The following table holds results for 12 crystals of three elements, namely their minimum optical phonon frequency, density and Young's modulus. These were computed with LDA in Quantum ESPRESSO.

| crystal | structure | min. optical phonon at Γ (cm⁻¹) | density (g/cm³) | Young's modulus (GPa) |
|---|---|---|---|---|
| Al4AsP3 | P-43m | 115.96 | 2.78 | 117 |
| CsCaCl3 | cubic perovskite | 48.44 | 3.22 | 44 |
| GaBP2 | P-4m2 | 165.42 | 3.91 | 212 |
| Al4Sb3As | P3m1 | 40.57 | 4.24 | 80 |
| Ba2AsCl | R-3m | 77.65 | 4.74 | 47 |
| RbAgF3 | cubic perovskite | 74.82 | 5.37 | 60 |
| TiNiSi | half-Heusler | 311.05 | 5.46 | 265 |
| NbAlO4 | C2/c | 171.89 | 5.55 | 289 |
| VRuSi | half-Heusler | 211.72 | 6.75 | 113 |
| CdPb2S3 | P-3m1 | 52.27 | 7.57 | 77 |
| RuMoSi | half-Heusler | 235.35 | 7.99 | 222 |
| Hg2SeS | P3m1 | 21.20 | 8.09 | 41 |

As a general tendency, the Young's modulus and the minimum optical phonon frequency rise together: crystals whose Young's modulus is higher usually have a higher minimum optical phonon frequency. One exception is Al4Sb3As compared with Ba2AsCl: its Young's modulus is higher, 80 GPa against 47 GPa, but its minimum optical phonon frequency of 40.57 cm⁻¹ is lower than the 77.65 cm⁻¹ of Ba2AsCl.